This table covers 9 crystals that contain aluminium. The columns give densities of states near the Fermi level, calculated with LDA using SIESTA. These calculations start from structures already relaxed with r2SCAN. The mean atomic mass comes directly from the formula, not from the calculations.

```
crystal            DOS within 0.2 eV of the Fermi level (states/eV per atom)  mean atomic mass (u)
Al3GaP4 (Pmm2)                                                          0.18                    34
AlWO4 (Cmmm)                                                            0.22                    46
Al2CuRh (P4/mmm)                                                        0.30                    55
Al7Cu (C2/m)                                                            0.37                    32
Nb4AlSiN2 (P-6m2)                                                       0.40                    57
Zr4AlSiN2 (P-6m2)                                                       0.40                    56
Nb2AlC (P6_3/mmc)                                                       0.41                    56
MgNbAl2O6 (R32)                                                         0.47                    27
Al4CuRu (I422)                                                          0.49                    45
```

In these data, the mean atomic mass does not follow the density of states near the Fermi level in any clear way. The highest density of states near the Fermi level belongs to Al4CuRu. The lowest belongs to Al3GaP4.